## Table of density and volume per atom for crystals that contain vanadium

For 6 crystals that contain vanadium the density and volume per atom were computed with r2SCAN, using VASP, and the results are listed below. The mean atomic mass column comes from the chemical formula alone, not from the calculations.

```json
[
  {"crystal": "Ti2Nb2VN5", "structure": "R3m", "mean atomic mass (u)": 40.25, "density (g/cm³)": 6.720, "volume per atom (Å³)": 9.95},
  {"crystal": "MgVAsO6", "structure": "Cm", "mean atomic mass (u)": 27.35, "density (g/cm³)": 3.723, "volume per atom (Å³)": 12.20},
  {"crystal": "TiV3Cr8", "structure": "P-4m2", "mean atomic mass (u)": 51.39, "density (g/cm³)": 6.843, "volume per atom (Å³)": 12.47},
  {"crystal": "VS", "structure": "WC type", "mean atomic mass (u)": 41.50, "density (g/cm³)": 5.241, "volume per atom (Å³)": 13.15},
  {"crystal": "TiVRu2", "structure": "Heusler", "mean atomic mass (u)": 75.24, "density (g/cm³)": 8.994, "volume per atom (Å³)": 13.89},
  {"crystal": "VPd2", "structure": "Immm", "mean atomic mass (u)": 87.93, "density (g/cm³)": 10.308, "volume per atom (Å³)": 14.16}
]
```

Looking at the volume per atom, the range runs from 9.95 Å³ for Ti2Nb2VN5 up to 14.16 Å³ for VPd2. On the whole, the volume per atom rises along with the mean atomic mass: where the mean atomic mass is higher, the volume per atom is usually larger too. An example that does not fit is Ti2Nb2VN5 against MgVAsO6: 40.25 u against 27.35 u in mean atomic mass, but 9.95 Å³ against 12.20 Å³ in volume per atom, so the volume per atom of Ti2Nb2VN5 is smaller.